# Calculated density of states near the Fermi level, maximum shift of a host atom and defect formation energy of boron interstitials in crystals that contain aluminium

The following table holds results for 6 boron interstitials in crystals that contain aluminium, namely their density of states near the Fermi level, maximum shift of a host atom and defect formation energy. These were computed with r2SCAN in the unnamed code.

| crystal | crystal structure | defect | DOS within 0.4 eV of the Fermi level (states/eV per atom) | max. shift of a host atom (Å) | defect formation energy (eV) |
|---|---|---|---|---|---|
| Al3Rh2Ru | P4/mmm | B interstitial, cell of 25 atoms | 0.23 | 0.488 | 2.26 |
| HfAl2 | P6_3/mmc | B interstitial, cell of 37 atoms | 0.33 | 0.560 | 2.40 |
| Sc2AlSi2 | P4/mbm | B interstitial, cell of 31 atoms | 0.36 | 0.079 | 0.98 |
| ThLuAl6 | P-6m2 | B interstitial, cell of 25 atoms | 0.36 | 0.090 | 1.19 |
| AlNi | CsCl type | B interstitial, cell of 33 atoms | 0.39 | 0.392 | 3.21 |
| ThAlRh | P-62m | B interstitial, cell of 28 atoms | 0.57 | 0.443 | 1.30 |

The two ends of the defect formation energy column are the B interstitial in AlNi, whose value of 3.21 eV is the highest, and the B interstitial in Sc2AlSi2, whose value of 0.98 eV is the lowest. In this table, a higher defect formation energy mostly goes along with a larger maximum shift of a host atom. This does not hold for the B interstitial in AlNi and the B interstitial in Al3Rh2Ru. Although the B interstitial in AlNi has the higher defect formation energy of the two (3.21 eV against 2.26 eV), its maximum shift of a host atom is smaller, at 0.392 Å against 0.488 Å. Each defect is treated as neutral, and its energy is taken with the pure elements as the source and destination of the exchanged atoms.